### Density and volume per atom of crystals that contain silicon

The following table gives the density and volume per atom for 12 crystals that contain silicon. The values are results of PBE calculations run in VASP. Mean atomic masses are also listed. They follow from the formula of each crystal rather than from the calculations.

\begin{tabular}{lrrrr}
\hline
crystal & structure & mean atomic mass (u) & density (g/cm³) & volume per atom (Å³) \\
\hline
ZrSi7 & P-6m2 & 35.98 & 3.8 & 15.9 \\
Co2NiSi6 & P-3m1 & 38.34 & 4.9 & 12.9 \\
Si3Bi & Cmmm & 73.31 & 6.0 & 20.4 \\
SiO & Imma & 22.04 & 2.1 & 17.3 \\
SiCl5 & F-43m & 34.22 & 2.6 & 21.9 \\
TlSi2 & R3m & 86.85 & 5.9 & 24.5 \\
Si2Sn & Cmmm & 58.29 & 4.4 & 22.2 \\
Mg3Si2N & P-4m2 & 23.85 & 2.4 & 16.2 \\
Si5P13 & P1 & 30.17 & 2.6 & 19.3 \\
SiO2 & Fddd & 20.03 & 2.4 & 13.7 \\
MgSi3N2 & P6mm & 22.76 & 2.3 & 16.6 \\
Ga2SiS & P2/m & 49.90 & 3.0 & 27.2 \\
\hline
\end{tabular}

The highest density in the table belongs to Si3Bi (6.0 g/cm³), whereas the lowest density is found for SiO (2.1 g/cm³). The data suggest that density and mean atomic mass are linked, in the sense that a higher mean atomic mass is mostly found together with a higher density. The trend does not hold for all pairs. The density of SiO2 is higher than that of MgSi3N2 (2.4 g/cm³ against 2.3 g/cm³), but its mean atomic mass is lower (20.03 u against 22.76 u). MgSi3N2 is less dense than SiO2 even though its atoms are heavier. The reason is that they take up more room, with a volume per atom of 16.6 Å³ against 13.7 Å³. It is usual for PBE to give slightly larger volumes than measurement, and therefore slightly lower densities.